**Crystals of space group R3m that contain phosphorus and their elastic constant C12 and minimum optical phonon frequency**

The table lists 8 crystals of space group R3m that contain phosphorus. For each one it gives the elastic constant C12 and minimum optical phonon frequency. All values were calculated with LDA in SIESTA.

```
crystal  C12 (GPa)  min. optical phonon at Γ (cm⁻¹)
AlSbP2          41                               48
B2PN            90                              291
Al2AsP          51                               85
InBPN           72                              143
Zn2PBr          53                               40
In2AsP          44                               47
Al2PN           81                              149
Mg2PBr          40                               52
```

The minimum optical phonon frequency spans from 40 cm⁻¹ for Zn2PBr to 291 cm⁻¹ for B2PN. As a rule, a higher minimum optical phonon frequency comes with a higher elastic constant C12. There may be exceptions. Not all crystals follow it. Mg2PBr has a higher minimum optical phonon frequency than Zn2PBr, 52 cm⁻¹ versus 40 cm⁻¹. Its elastic constant C12, however, is lower: 40 GPa versus 53 GPa. Of the crystals listed, 3 contain nitrogen. Their minimum optical phonon frequency averages 194 cm⁻¹, against 54 cm⁻¹ for the others.